Here the shear modulus, bulk modulus and band gap of 8 crystals that contain silver are shown. Each value was calculated in the unnamed plane-wave code, with r2SCAN+rVV10 as the method.

| crystal | structure | shear modulus (GPa) | bulk modulus (GPa) | band gap (eV) |
|---|---|---|---|---|
| InAgO2 | R-3m | 30.0 | 131.86 | 0.72 |
| Cs2AgAuO2 | Fmmm | 10.4 | 28.14 | 1.66 |
| Ag3Au | Cu3Au type | 33.5 | 126.25 | 0.00 |
| NaAgSe | P4/nmm | 20.1 | 43.18 | 0.52 |
| AgAu | P4/mmm | 32.7 | 140.53 | 0.00 |
| AgAu3O2 | R-3m | 6.6 | 86.22 | 1.12 |
| Cu3AgO2 | R-3m | 9.0 | 90.87 | 0.93 |
| AgAu3 | Cu3Au type | 27.5 | 153.75 | 0.00 |

When the mean band gap is taken separately, 1.11 eV is obtained for the 4 crystals that contain oxygen and 0.13 eV for the others. It can be seen that shear modulus and band gap mostly run in opposite directions: the crystals with a higher shear modulus usually have a smaller band gap. Not all crystals follow the trend, as InAgO2 and NaAgSe show. The shear modulus is higher for InAgO2 (30.0 GPa versus 20.1 GPa), but the band gap of InAgO2, 0.72 eV, is larger than that of NaAgSe, 0.52 eV.